This table gives calculated c-axis Drude plasma energy and Fermi velocity for 19 crystals that contain indium. All values come from PBEsol calculations that we run in the unnamed code.

```
crystal   structure  c-axis Drude plasma energy (eV)  mean Fermi velocity (×10⁵ m/s)
InCuAu2      P4/mmm                            8.660                            11.8
InAg3        I4/mmm                            8.603                            12.7
InPd        WC type                            8.208                             7.5
InAg2Sn      P4/mmm                            8.088                            11.3
InAu2Sn        P3m1                            7.953                            10.0
InCuAg2       P-6m2                            7.935                            10.5
In2CuAg       P-3m1                            7.616                            10.4
InAu3        I4/mmm                            6.872                            10.9
In2CuRh      P4/mmm                            6.344                             5.7
InCuAuPd       P3m1                            5.946                             8.1
InCuPd2       P-6m2                            5.820                             6.4
InNiCu2      P4/mmm                            5.751                             6.0
InAgAuSb       P3m1                            5.533                             9.7
InNi3        I4/mmm                            4.993                             1.9
NbIn       I4_1/amd                            3.920                             3.2
TiIn2        I4/mmm                            2.673                             3.8
Ti3In        P4/mmm                            2.282                             1.9
InAuTe2         R3m                            1.767                             4.5
TiIn2Ag        P3m1                            1.728                             2.7
```

As a rule, the table shows a higher Fermi velocity for crystals whose c-axis Drude plasma energy is higher. Compared with InAu3, InPd goes against the trend. It has a higher c-axis Drude plasma energy, 8.208 eV instead of 6.872 eV, and still its Fermi velocity of 7.5 ×10⁵ m/s is lower than the 10.9 ×10⁵ m/s of InAu3. In2CuRh and InAgAuSb also break the trend. The c-axis Drude plasma energy of In2CuRh is higher (6.344 eV versus 5.533 eV), yet In2CuRh has a lower Fermi velocity, 5.7 ×10⁵ m/s against 9.7 ×10⁵ m/s. InCuAu2 has the highest c-axis Drude plasma energy in the table (8.660 eV), and TiIn2Ag has the lowest c-axis Drude plasma energy (1.728 eV).